Listed: densities of states near the Fermi level of 10 crystals of space group Pmm2, computed with PBE in FLEUR. The geometries used here come from an earlier relaxation with r2SCAN. The mean atomic mass is not a calculated result. It follows from the formula.

```
crystal     mean atomic mass (u)  DOS within 0.2 eV of the Fermi level (states/eV per atom)
TiAl3                      32.20                                                        0.7
KAlTeS                     56.44                                                        0.0
VWC2                       64.70                                                        0.7
VWN2                       65.70                                                        0.5
ZrWC2                      74.77                                                        0.8
NbWC2                      75.19                                                        0.6
WMoN2                      76.95                                                        0.5
ZrTa2WSi4                  93.66                                                        0.4
TaWC2                      97.20                                                        0.6
AgPt2IrMo4                134.26                                                        0.7
```

The highest density of states near the Fermi level is found for ZrWC2 (0.8 states/eV per atom), the lowest for KAlTeS (0.0 states/eV per atom). No clear relation between the mean atomic mass and the density of states near the Fermi level is seen in this table.